### Surface energy, ionisation energy, mean nearest-neighbour distance and band gap across films that contain cadmium

I ran r2SCAN calculations in the unnamed code for 8 films that contain cadmium. The table gives their surface energy, ionisation energy, mean nearest-neighbour distance and band gap.

```
crystal             crystal structure    film  surface energy (J/m²)  ionisation energy (eV)  mean nearest-neighbour distance (Å)  band gap (eV)
CdGeN2(010)                    Pna2_1   3.4 Å                    1.4                     5.8                                 1.86            1.6
MgCdS2(11-20)                    P3m1  10.2 Å                    0.5                     6.5                                 2.43            2.9
Zn2Cd2SeS3(11-20)                 R3m   6.0 Å                    0.5                     6.1                                 2.37            2.3
ZnCd2Se2S(100)                  I-4m2   8.4 Å                    0.4                     6.0                                 2.46            1.9
Cd5Se4S(100)                     Imm2   8.7 Å                    0.4                     6.0                                 2.56            1.8
Be4CdSe2S3(11-20)                 R3m   7.2 Å                    0.4                     6.3                                 2.12            3.2
Cd3Hg2SeS4(100)                 I-4m2   8.3 Å                    0.3                     5.8                                 2.50            1.3
ZnCd2Hg3Te3S3(010)                 Cm  13.0 Å                    0.2                     5.5                                 2.52            0.8
```

Crystals with a higher ionisation energy mostly have a larger band gap as well. It is a tendency, not a strict rule. MgCdS2(11-20) and Be4CdSe2S3(11-20) go against this. MgCdS2(11-20) has the higher ionisation energy, 6.5 eV against 6.3 eV. Yet its band gap is smaller, 2.9 eV against 3.2 eV.